### The mean nearest-neighbour distance, density and formation energy of crystals of three elements, as calculated

For 7 crystals of three elements, the mean nearest-neighbour distance, density and formation energy were calculated with LDA, using SIESTA 5.4.2, and are collected in the following table.

| crystal | mean nearest-neighbour distance (Å) | density (g/cm³) | formation energy (eV/atom) |
|---|---|---|---|
| HfTi2N (Cmmm) | 2.0829 | 8.5 | -1.37 |
| AlInP2 (R3m) | 2.4007 | 3.7 | -0.38 |
| TaCo6Mo (P-6m2) | 2.4352 | 11.9 | -0.27 |
| Ir3RuSe8 (R-3) | 2.4642 | 10.1 | -0.27 |
| Na2Mg5Sn3 (I4/mmm) | 2.9589 | 3.5 | -0.21 |
| Mn2FeSb (F-43m) | 2.5339 | 9.5 | 0.19 |
| Ge3Sn4C (P-43m) | 2.4121 | 5.9 | 0.37 |

No clear tendency is found when the density is compared with the formation energy in this set. Of all crystals listed, TaCo6Mo has the highest density, at 11.9 g/cm³, and Na2Mg5Sn3 the lowest, at 3.5 g/cm³.